The following table summarizes the minimum optical phonon frequency and shear modulus of 6 crystals of space group Cm, as calculated with MACE at the MACE-MPA-0 level.

\begin{tabular}{lrr}
\hline
crystal & min. optical phonon at Γ (cm⁻¹) & shear modulus (GPa) \\
\hline
TiNb2Mo5 & 153 & 80 \\
Y2HfTiO7 & 93 & 36 \\
YSc2In3N6 & 85 & 91 \\
K3TaNb2O9 & 72 & 37 \\
MgSnS3 & 53 & 21 \\
Ga3InBi4 & 30 & 14 \\
\hline
\end{tabular}

Crystals with a higher shear modulus tend to have a higher minimum optical phonon frequency as well. Contrary to this tendency, YSc2In3N6 has a higher shear modulus than TiNb2Mo5 (91 GPa against 80 GPa), while its minimum optical phonon frequency is lower (85 cm⁻¹ against 153 cm⁻¹). Among the crystals considered, YSc2In3N6 has the highest shear modulus, at 91 GPa, while the lowest shear modulus, 14 GPa, is obtained for Ga3InBi4.